### Crystals of four elements: effective electron mass and band gap

The table below gives effective electron mass and band gap for 12 crystals of four elements, calculated with PBEsol using GPAW with local orbitals. The crystal structures were relaxed beforehand with a different method, PBE. The mean atomic mass in the table is not a result of the calculations. It follows directly from the formula.

| crystal | structure | electron mass (mₑ) | band gap (eV) | mean atomic mass (u) |
|---|---|---|---|---|
| InTlBi2F8 | Cm | 0.832 | 3.235 | 74.1 |
| WMoPb4O10 | Cm | 1.234 | 2.921 | 79.3 |
| SiGeSn2O8 | C2 | 0.575 | 2.577 | 38.8 |
| KAs4IO6 | P6/mmm | 0.399 | 2.214 | 46.8 |
| ZrMnB2O6 | R-3 | 1.442 | 1.870 | 26.4 |
| Ge2CSO | Cc | 0.416 | 1.530 | 41.1 |
| MgHfCu2Te4 | I-4 | 0.504 | 0.928 | 105.0 |
| NaCuHgI4 | P222 | 0.418 | 0.710 | 113.5 |
| AlGa6As5P2 | Cm | 0.046 | 0.685 | 63.0 |
| Sc2BeP2Se | P-6m2 | 0.613 | 0.438 | 40.0 |
| Sc2BeP2Te | P-6m2 | 0.711 | 0.356 | 48.1 |
| Sc2BeP2S | P-6m2 | 0.578 | 0.311 | 32.2 |

ZrMnB2O6 has the largest effective electron mass in the table, at 1.442 mₑ. The smallest effective electron mass belongs to AlGa6As5P2, at 0.046 mₑ. Knowing the effective electron mass of a crystal in this table tells you little about its band gap.

Compare SiGeSn2O8 and Sc2BeP2S. Their effective electron masses, 0.575 mₑ and 0.578 mₑ, are close, while their band gaps are not: 2.577 eV for SiGeSn2O8, 0.311 eV for Sc2BeP2S. The effective electron mass increases steadily as one element moves down its group of the periodic table: Sc2BeP2S 0.578 mₑ, Sc2BeP2Se 0.613 mₑ, Sc2BeP2Te 0.711 mₑ.